In this example, the unnamed code and PBEsol were used to calculate the minimum direct gap and shear modulus for 15 crystals of space group Pmm2, and the results are collected in the table below.

\begin{tabular}{lrr}
\hline
crystal & minimum direct gap (eV) & shear modulus (GPa) \\
\hline
HfTi2Pb3O9 & 2.3 & 36.00 \\
SrCaHfTiO6 & 2.9 & 60.05 \\
Ca2In2O5 & 1.4 & 32.30 \\
AlGaSbP & 0.3 & 37.24 \\
Si7Sn & 0.3 & 53.63 \\
Si7Ge & 0.5 & 60.38 \\
BeCdSeS & 1.5 & 29.25 \\
Mg3HgTe3S & 1.1 & 12.70 \\
HgPb3Te3S & 0.4 & 21.18 \\
Ti2SnPb3O9 & 2.0 & 35.25 \\
Zn3CdO4 & 0.2 & 31.97 \\
Al2SbAs & 0.9 & 33.21 \\
Al5InSb6 & 1.0 & 27.55 \\
AlInAsP & 1.0 & 34.93 \\
ZrTi2Pb3O9 & 2.3 & 41.98 \\
\hline
\end{tabular}

Looking down the column, Si7Ge has the highest shear modulus in the table (60.38 GPa), while Mg3HgTe3S has the lowest (12.70 GPa). It is worth checking whether shear modulus and minimum direct gap are related. For these crystals, no clear link can be seen. If we average separately, the 3 crystals that contain sulfur reach a mean shear modulus of 21.04 GPa, and the rest reach 40.37 GPa. Even with almost the same shear modulus, 60.05 GPa for SrCaHfTiO6 and 60.38 GPa for Si7Ge, these two crystals differ clearly in minimum direct gap, at 2.9 eV and 0.5 eV.